This table covers 7 crystals of three elements. Their effective hole mass, minimum direct gap and mean nearest-neighbour distance were calculated in GPAW 26.7.0 at the r2SCAN level.

| crystal | hole mass (mₑ) | minimum direct gap (eV) | mean nearest-neighbour distance (Å) |
|---|---|---|---|
| B3AsP2 (I-4m2) | 0.25 | 1.26 | 1.99 |
| Ge4SnC (P2_1) | 0.17 | 0.71 | 2.19 |
| K3InF6 (Fm-3m) | 2.16 | 6.33 | 2.33 |
| CsCu3S2 (P-3m1) | 0.69 | 1.98 | 2.40 |
| ScAgS2 (P3m1) | 0.48 | 2.28 | 2.51 |
| LiCdCl3 (cubic perovskite) | 0.58 | 3.49 | 2.79 |
| NaCdSb (P4/nmm) | 0.17 | 0.47 | 3.03 |

The largest mean nearest-neighbour distance in the table belongs to NaCdSb (3.03 Å), the smallest to B3AsP2 (1.99 Å). For these crystals, knowing the effective hole mass says little about the mean nearest-neighbour distance.